# Calculated basal-plane thermal expansion coefficient at 300 K, lattice parameter c, c-axis lattice thermal conductivity at 300 K and Poisson's ratio of crystals with the wurtzite structure

Listed below are the calculated basal-plane thermal expansion coefficient at 300 K, lattice parameter c, c-axis lattice thermal conductivity at 300 K and Poisson's ratio of 8 crystals with the wurtzite structure. All values come from PBEsol calculations carried out in VASP.

| crystal | basal-plane thermal expansion coefficient at 300 K (×10⁻⁶/K) | c (Å) | c-axis lattice thermal conductivity at 300 K (W/(m K)) | Poisson's ratio |
|---|---|---|---|---|
| BAs | 3.78 | 5.5650 | 760 | 0.1485 |
| BN | 1.63 | 4.2053 | 686 | 0.1231 |
| BeS | 6.01 | 5.6278 | 141 | 0.2256 |
| InN | 3.92 | 5.7160 | 135 | 0.3245 |
| AlP | 2.72 | 6.3397 | 73 | 0.2832 |
| AlAs | 3.60 | 6.5881 | 58 | 0.2765 |
| InP | 4.12 | 6.8090 | 56 | 0.2934 |
| HgS | 0.70 | 6.7944 | 2 | 0.3786 |

Crystals with a higher Poisson's ratio tend to have a lower c-axis lattice thermal conductivity at 300 K. One exception concerns InN and AlAs. The Poisson's ratio is higher for InN (0.3245) than for AlAs (0.2765), while the c-axis lattice thermal conductivity at 300 K of InN, at 135 W/(m K), is higher than that of AlAs, at 58 W/(m K). Of all crystals listed, HgS has the highest Poisson's ratio (0.3786), while BN has the lowest (0.1231).